**Films that contain silver: work function and density of states near the Fermi level**

Using VASP and r2SCAN, we calculated the work function and density of states near the Fermi level of 14 films that contain silver, and the table that follows lists them for each crystal. Before these calculations, all structures were relaxed with a different method, PBEsol.

| crystal | crystal structure | film | work function (eV) | DOS within 0.2 eV of the Fermi level (states/eV per atom) |
|---|---|---|---|---|
| Ag2Pd7(10-11) | – | 11 Å, Ag at the surface | 4.8 | 1.363 |
| Li2Ag4Pd21(10-11) | – | 11 Å, Li at the surface | 4.3 | 1.241 |
| Sc5NiAg4(110) | – | 9 Å, Ag at the surface | 3.5 | 0.911 |
| ScAgGe(10-10) | P-62m | 3.9 Å | 4.1 | 0.877 |
| TaAgW3(010) | Cm | 6.8 Å | 4.8 | 0.765 |
| ScZn2Ag3(110) | – | 7 Å, Zn at the surface | 4.2 | 0.586 |
| Ca3Ag2Au(001) | – | 14 Å, Au at the surface | 3.0 | 0.576 |
| NiAg2Sn(100) | Pmn2_1 | 9.1 Å | 4.5 | 0.499 |
| CuAgSn(100) | I4/mmm | 4.1 Å | 4.4 | 0.482 |
| AgInTe2(11-20) | R-3m | 6.3 Å | 4.7 | 0.477 |
| YCuAgSi2(100) | – | 8 Å, Ag at the surface | 4.4 | 0.416 |
| Ag3CO3(010) | – | 9 Å, C at the surface | 4.5 | 0.374 |
| InAg2Sn(010) | P2_1/m | 9.8 Å | 4.2 | 0.363 |
| AlCuAg(010) | Imm2 | 7.9 Å | 4.1 | 0.305 |

If you compare the density of states near the Fermi level with the work function, you will not find a consistent pattern in this table. Compare ScZn2Ag3(110) and Ca3Ag2Au(001): their density of states near the Fermi level is almost the same (0.586 states/eV per atom and 0.576 states/eV per atom), but their work function clearly differs, 4.2 eV against 3.0 eV. For the 3 crystals in the table that contain copper, the density of states near the Fermi level averages 0.401 states/eV per atom. The other crystals have a mean density of states near the Fermi level of 0.730 states/eV per atom.